**Calculated extinction coefficient at 193 nm, refractive index at 193 nm, extinction coefficient at 589 nm and reflectance at 589 nm of crystals that contain germanium**

The values below are calculated, not measured. They give the extinction coefficient at 193 nm, refractive index at 193 nm, extinction coefficient at 589 nm and reflectance at 589 nm of 17 crystals that contain germanium, from rev-vdW-DF2 runs in VASP.

| crystal | structure | extinction coefficient at 193 nm | refractive index at 193 nm | extinction coefficient at 589 nm | reflectance at 589 nm (%) |
|---|---|---|---|---|---|
| HgGeSe | P3m1 | 1.78 | 0.7 | 2.32 | 50.1 |
| CdGeSe | P3m1 | 1.81 | 0.8 | 4.77 | 69.1 |
| ZnGeSe | P3m1 | 1.66 | 1.1 | 5.09 | 71.7 |
| PdGeTe3 | C2/m | 1.99 | 1.3 | 2.68 | 48.3 |
| GeH4 | Pmma | 1.24 | 1.4 | 0.70 | 10.3 |
| In2Ge2O5 | P-3m1 | 1.43 | 1.5 | 0.70 | 29.7 |
| GeH4 | C2/c | 1.03 | 1.5 | 0.06 | 16.4 |
| PdGeO3 | C2/m | 0.97 | 1.6 | 0.22 | 18.4 |
| GePb5O8 | P-1 | 1.46 | 1.7 | 0.03 | 26.9 |
| Mg2ZnGe3O6 | Pm | 1.42 | 1.8 | 0.71 | 25.1 |
| Ge2O3 | R-3 | 0.84 | 1.9 | 0.00 | 15.1 |
| Sc2Ge2O5 | P-3m1 | 1.97 | 1.9 | 0.36 | 24.5 |
| Ge3SnO6 | R3 | 0.80 | 2.0 | 0.00 | 15.9 |
| GeSn3O6 | R3 | 1.01 | 2.0 | 0.00 | 17.5 |
| Lu2Ge2O5 | P-3m1 | 1.49 | 2.0 | 0.37 | 24.5 |
| GeSnO3 | R-3 | 0.90 | 2.1 | 0.00 | 17.0 |
| GeH4 | P2_12_12_1 | 0.30 | 2.9 | 0.00 | 7.0 |

Crystals with a higher refractive index at 193 nm mostly have a lower extinction coefficient at 589 nm. There are exceptions. GePb5O8 and Lu2Ge2O5 are a counterexample. With 2.0 against 1.7, Lu2Ge2O5 has the higher refractive index at 193 nm. But its extinction coefficient at 589 nm is higher: 0.37, against 0.03 for GePb5O8. Mg2ZnGe3O6 and GeH4 (C2/c) also break the trend. The refractive index at 193 nm of Mg2ZnGe3O6 is higher, at 1.8 against 1.5. But the extinction coefficient at 589 nm of Mg2ZnGe3O6 is higher, at 0.71 against 0.06.